Here we give the volume per atom, shear modulus and Poisson's ratio of 17 crystals of space group C2/m. The values come from PET-OMat-S calculations in UPET. Not every crystal here may be possible to make. Calculations of this kind cannot tell, and some are known only on paper.

| crystal | volume per atom (Å³) | shear modulus (GPa) | Poisson's ratio |
|---|---|---|---|
| MnCrB8 | 7.3 | 224.8 | 0.174 |
| CrCoB8 | 7.4 | 201.8 | 0.195 |
| HfTa2NbC4 | 11.6 | 181.7 | 0.237 |
| Ti6CN5 | 9.7 | 166.4 | 0.244 |
| Ta5CrC6 | 10.9 | 160.3 | 0.277 |
| Hf6CN5 | 11.8 | 147.7 | 0.254 |
| Zr4CN3 | 12.4 | 142.0 | 0.246 |
| Nb2W3Mo2 | 16.6 | 95.0 | 0.329 |
| TiAl6W | 15.4 | 89.5 | 0.208 |
| MnFeCo2 | 11.5 | 80.8 | 0.274 |
| Ca2VPtO6 | 11.5 | 75.0 | 0.288 |
| Fe5SnN6 | 9.2 | 68.1 | 0.361 |
| Co4NiSi10 | 12.8 | 63.5 | 0.329 |
| In2Ni3Sn2 | 18.2 | 39.9 | 0.311 |
| Na2Cu2MoO6 | 12.7 | 38.4 | 0.256 |
| Al3Cu | 15.0 | 30.0 | 0.357 |
| Pt2MoSnS8 | 22.1 | 23.1 | 0.268 |

As a rule, the shear modulus is lower where the volume per atom is larger. The rule does not always hold. Compare Hf6CN5 and Fe5SnN6: volume per atom 11.8 Å³ and 9.2 Å³, shear modulus 147.7 GPa and 68.1 GPa. Here the crystal with the larger volume per atom has the higher shear modulus, against the trend. Nb2W3Mo2 and Na2Cu2MoO6 also break the trend. The volume per atom of Nb2W3Mo2 is larger, at 16.6 Å³ against 12.7 Å³. But the shear modulus of Nb2W3Mo2 is higher, at 95.0 GPa against 38.4 GPa. The shear modulus averages 195.6 GPa over the 3 crystals that contain chromium. Over the other crystals it averages 88.6 GPa. The volume per atom is almost equal for HfTa2NbC4 (11.6 Å³) and Ca2VPtO6 (11.5 Å³). The shear modulus is not: 181.7 GPa for HfTa2NbC4, 75.0 GPa for Ca2VPtO6.